**Table of formation energy, density and lattice parameter a for crystals of space group P3m1 that contain lead**

The table lists the formation energy, density and lattice parameter a of 10 crystals of space group P3m1 that contain lead, calculated with LDA in GPAW. No calculation is needed for the mean atomic mass, which follows from the formula.

| crystal | formation energy (eV/atom) | density (g/cm³) | mean atomic mass (u) | a (Å) |
|---|---|---|---|---|
| Ge5PbC2 | 1.1758 | 6.3 | 74.3 | 3.7905 |
| Ge2Pb3C | 0.8031 | 8.3 | 129.8 | 4.1538 |
| Ge2PbC3 | 0.9281 | 7.7 | 64.7 | 3.3512 |
| Sn2PbSe2S | -0.4902 | 7.0 | 105.8 | 4.1495 |
| GeSnPb2C2 | 1.0383 | 8.5 | 105.0 | 3.5067 |
| Pb3TeSeS | -0.4858 | 8.5 | 143.4 | 4.2973 |
| SiPbC2 | 0.8476 | 7.9 | 64.8 | 3.3582 |
| Si3Ge5Pb3C | 0.4413 | 6.4 | 90.1 | 4.0029 |
| SiSnPb2 | 0.3442 | 7.2 | 140.3 | 4.4767 |
| Si2SnPb | 0.2964 | 5.8 | 95.5 | 4.2458 |

The lattice parameter a of SiSnPb2, 4.4767 Å, is the largest in the table, and that of Ge2PbC3, 3.3512 Å, is the smallest. On the whole, the mean atomic mass rises with the lattice parameter a, though not in every case. A counterexample is Si3Ge5Pb3C, whose lattice parameter a of 4.0029 Å is larger than the 3.5067 Å of GeSnPb2C2, while its mean atomic mass, 90.1 u, is lower than the 105.0 u found for GeSnPb2C2.